**Minimum direct gap, volume per atom and effective hole mass of crystals that contain carbon**

This file covers 12 crystals that contain carbon. Their minimum direct gap, volume per atom and effective hole mass are results of calculations with r2SCAN in the unnamed code, not measured values. The mean atomic mass is determined by the formula and is therefore independent of the method used.

\begin{tabular}{lrrrrr}
\hline
crystal & structure & minimum direct gap (eV) & mean atomic mass (u) & volume per atom (Å³) & hole mass (mₑ) \\
\hline
TiZnSeC & R3m & 1.09 & 51.1 & 17.7 & 0.8 \\
ZrSi3C4 & P3m1 & 1.14 & 27.9 & 11.7 & 0.5 \\
Si4PbC5 & R3m & 1.23 & 38.0 & 11.7 & 0.6 \\
ZrSiC2 & R3m & 1.30 & 35.8 & 13.3 & 0.8 \\
TiSi4C5 & I-4m2 & 1.32 & 22.0 & 10.9 & 0.6 \\
HfSi7C8 & R3m & 1.40 & 29.4 & 11.0 & 1.1 \\
Si4SnC5 & P3m1 & 2.61 & 29.1 & 11.4 & 0.6 \\
InBiC3N6 & R3c & 3.10 & 40.4 & 15.8 & 2.4 \\
Si7GeC8 & R3m & 3.19 & 22.8 & 10.5 & 0.6 \\
GeSiC2 & P3m1 & 4.17 & 31.2 & 11.1 & 0.5 \\
SiC & wurtzite & 4.48 & 20.0 & 10.3 & 0.7 \\
Li4TiCO6 & C2 & 4.69 & 15.3 & 9.9 & 2.0 \\
\hline
\end{tabular}

Li4TiCO6 shows the largest minimum direct gap in the set, 4.69 eV, while TiZnSeC shows the smallest, 1.09 eV. Crystals with a larger minimum direct gap tend to have a smaller volume per atom, although the relation is not strict. The tendency does not hold for InBiC3N6 and TiSi4C5. Although the minimum direct gap of InBiC3N6 is larger (3.10 eV compared with 1.32 eV), its volume per atom, 15.8 Å³, is larger than that of TiSi4C5, 10.9 Å³.